On the elastic constants C12 of crystals that contain selenium

What follows is a table of 10 crystals that contain selenium together with their elastic constants C12. The values are not measured but calculated, using SevenNet-0 as implemented in SevenNet. The mean atomic mass is listed alongside the calculated values, although it follows simply from the composition given by the formula.

\begin{tabular}{lrrr}
\hline
crystal & structure & mean atomic mass (u) & C12 (GPa) \\
\hline
Zn2SeS & P-4m2 & 60.4 & 34 \\
ZnSe & wurtzite & 72.2 & 46 \\
Zn2TeSe & P3m1 & 84.3 & 39 \\
MgCdSeS & P3m1 & 61.9 & 37 \\
MgZn5Se3S3 & P3m1 & 57.0 & 46 \\
Li2TaNbSe6 & R3 & 76.2 & 18 \\
ScAlGaInSe6 & R3 & 73.0 & 61 \\
Mg3Se2S & I-4m2 & 43.8 & 24 \\
Zn4TeSe3 & P3m1 & 78.3 & 43 \\
NaGdSeS & R3m & 72.8 & 26 \\
\hline
\end{tabular}

If one sets the mean atomic mass against the elastic constant C12, no consistent pattern emerges for these crystals. The highest elastic constant C12 in the table belongs to ScAlGaInSe6 and the lowest to Li2TaNbSe6, the two values being 61 GPa and 18 GPa.